We look at 12 films that contain sodium in this table. The mean nearest-neighbour distance and surface energy were calculated with PET-OMAD-S, using UPET.

```
crystal          crystal structure    film  mean nearest-neighbour distance (Å)  surface energy (J/m²)
Na3Bi(110)                   Fm-3m  13.4 Å                                3.202                  0.354
NaTaO3(001)                   Pnma   8.3 Å                                1.998                  1.269
NaMgAs(100)                 P4/nmm  10.9 Å                                2.721                  0.631
NaMoO2(11-20)                 R-3m   7.1 Å                                2.101                  1.114
NaInPtPb(110)                F-43m   4.9 Å                                2.810                  0.265
NaBiF4(11-20)                 R-3m   8.0 Å                                2.237                  0.276
NaYS2(11-20)                  R-3m   8.0 Å                                2.644                  0.863
NaBeAs(11-20)             P6_3/mmc   3.8 Å                                2.305                  0.815
Na2CdSnTe4(100)              I-42m   8.2 Å                                2.908                  0.151
NaLaS2(110)               I4_1/amd   4.1 Å                                2.667                  0.569
NaPb3(111)              Cu3Au type  11.2 Å                                3.301                  0.272
NaBiS2(11-20)                 R-3m  16.3 Å                                2.692                  0.505
```

The mean nearest-neighbour distance spans a range from 1.998 Å for NaTaO3(001) to 3.301 Å for NaPb3(111). Crystals with a larger mean nearest-neighbour distance tend to have a lower surface energy.

Compare NaMgAs(100) with NaBiF4(11-20). The mean nearest-neighbour distance is 2.721 Å for NaMgAs(100) and 2.237 Å for NaBiF4(11-20). By the tendency, you would expect the opposite of what we find: the surface energy of NaMgAs(100) is higher, 0.631 J/m² against 0.276 J/m². Also look at Na3Bi(110) and NaInPtPb(110). With 3.202 Å, Na3Bi(110) has a larger mean nearest-neighbour distance than NaInPtPb(110), which has 2.810 Å. The surface energy does not follow. It is 0.354 J/m² for Na3Bi(110) and 0.265 J/m² for NaInPtPb(110). So the surface energy of Na3Bi(110) is higher.